**A table of maximum zone-centre phonon frequency without LO shift, minimum optical phonon frequency and Young's modulus for crystals of space group C2/m**

This table covers 12 crystals of space group C2/m. The maximum zone-centre phonon frequency without LO shift, minimum optical phonon frequency and Young's modulus shown for each were computed with MACE-MPA-0+D3(BJ), and the runs were done in MACE 0.3.16.

| crystal | max. phonon at Γ, no LO shift (cm⁻¹) | min. optical phonon at Γ (cm⁻¹) | Young's modulus (GPa) |
|---|---|---|---|
| Sb4Te3S3 | 238 | -40 | 31.03 |
| WMoTeSe3 | 303 | 21 | 88.68 |
| LiBiI4 | 221 | 37 | 20.64 |
| LiBiBr4 | 250 | 45 | 18.07 |
| Sc2Se3 | 295 | 58 | 73.06 |
| Zn2GePb2O8 | 596 | 60 | 79.52 |
| LiBiCl4 | 282 | 68 | 19.00 |
| Na5Br2Cl3 | 187 | 74 | 37.27 |
| LaAlCu2O4 | 694 | 76 | 97.45 |
| Ce3SnO8 | 561 | 108 | 166.04 |
| MgZn6O7 | 519 | 122 | 200.72 |
| MgZn4O5 | 510 | 122 | 204.39 |

On the whole, a higher Young's modulus goes with a higher maximum zone-centre phonon frequency without LO shift, but not in every case. Compare Na5Br2Cl3 and LiBiBr4. The Young's modulus is higher for Na5Br2Cl3 (37.27 GPa against 18.07 GPa), but the maximum zone-centre phonon frequency without LO shift of Na5Br2Cl3 is lower (187 cm⁻¹ against 250 cm⁻¹), contrary to the trend. In this table, LaAlCu2O4 has the highest maximum zone-centre phonon frequency without LO shift, at 694 cm⁻¹, and Na5Br2Cl3 the lowest, at 187 cm⁻¹. The 5 crystals that contain oxygen have a mean maximum zone-centre phonon frequency without LO shift of 576 cm⁻¹, and the others one of 254 cm⁻¹.

Negative values in the frequency table below are how imaginary phonon frequencies are listed. Where one appears, the structure is not stable as given.